This table holds calculated Young's modulus, Poisson's ratio and density for 8 crystals of space group Cm. The method is r2SCAN+D3(BJ), and the program is the unnamed code.

```
crystal,Young's modulus (GPa),Poisson's ratio,density (g/cm³)
In4AsP3,85,0.29,4.996
Ti3TeS5,59,0.25,3.851
ZrHf2Se5S,59,0.21,6.486
Ga4AsP3,138,0.23,4.511
AsP3Te6,43,0.23,5.747
Al4AsP3,127,0.26,2.747
Ga4Te2SeS,41,0.25,4.997
Bi2Te2Se,39,0.27,7.464
```

As Young's modulus rises, density mostly falls. Against this tendency, the Young's modulus of ZrHf2Se5S exceeds that of Ga4Te2SeS (59 GPa against 41 GPa), while its density is higher: 6.486 g/cm³ against 4.997 g/cm³. Of all entries, Bi2Te2Se has the highest density (7.464 g/cm³) and Al4AsP3 the lowest (2.747 g/cm³).